The entries in the table are the volume per atom, density and band gap of 8 crystals with the cubic perovskite structure that contain fluorine, computed with RPBE in SIESTA 5.4.2. Unlike the other columns, the mean atomic mass needs no calculation. It is fixed by the formula alone.

```
crystal  volume per atom (Å³)  density (g/cm³)  mean atomic mass (u)  band gap (eV)
RbHgF3                 20.241              5.6                 68.61            1.2
KCaF3                  18.849              2.4                 27.23            6.2
RbCdF3                 18.830              4.5                 50.97            3.4
KCdF3                  18.646              3.7                 41.70            3.3
KZnF3                  14.934              3.6                 32.29            4.2
TlNiF3                 14.836              7.2                 64.01            1.3
RbNiF3                 14.722              4.5                 40.23            1.5
KNiF3                  14.052              3.7                 30.96            1.5
```

The band gap ranges from 1.2 eV for RbHgF3 to 6.2 eV for KCaF3. The density and the band gap run roughly against each other: a higher density usually comes with a smaller band gap. RbCdF3 and KNiF3 show that the rule can fail. The density is higher for RbCdF3 (4.5 g/cm³) than for KNiF3 (3.7 g/cm³), whereas the band gap is larger for RbCdF3 (3.4 eV) than for KNiF3 (1.5 eV). The 3 crystals that contain nickel have a mean band gap of 1.4 eV, compared with 3.7 eV for the rest.